# Computed net spin moment per atom and density of states near the Fermi level of crystals that contain tellurium

The values of net spin moment per atom and density of states near the Fermi level shown here for 11 crystals that contain tellurium come from optB88-vdW calculations carried out in SIESTA 5.4.2. The crystal structures were relaxed beforehand with PBE+D3(BJ).

| crystal | net moment per atom (μB) | DOS within 0.2 eV of the Fermi level (states/eV per atom) |
|---|---|---|
| Mn4Te3Se (P4mm) | 0.75 | 0.7 |
| HfTaVTe6 (P3m1) | 0.14 | 0.6 |
| HfVPtTe6 (P3m1) | 0.17 | 0.5 |
| VInTe2Se2 (P-6m2) | 0.20 | 0.6 |
| VPtTe4 (P2/m) | 0.27 | 0.6 |
| HfVSnTe6 (P3m1) | 0.16 | 0.6 |
| Fe4Te3Se (P4mm) | 1.00 | 0.7 |
| HfTiVTe6 (P3m1) | 0.13 | 0.5 |
| FeTe (P4/nmm) | 1.03 | 0.7 |
| ZrHfVTe6 (P3m1) | 0.14 | 0.5 |
| V2TeS3 (P3m1) | 0.21 | 0.7 |

There is a general tendency here: where the net spin moment per atom is larger, the density of states near the Fermi level is usually higher as well. This does not hold for HfVPtTe6 and HfTaVTe6. The net spin moment per atom of HfVPtTe6 is larger (0.17 μB against 0.14 μB), but its density of states near the Fermi level of 0.5 states/eV per atom is lower than the 0.6 states/eV per atom of HfTaVTe6. The mean net spin moment per atom is 0.18 μB for the 8 crystals that contain vanadium and 0.93 μB for all the others. The net spin moment per atom ranges from 0.13 μB for HfTiVTe6 up to 1.03 μB for FeTe.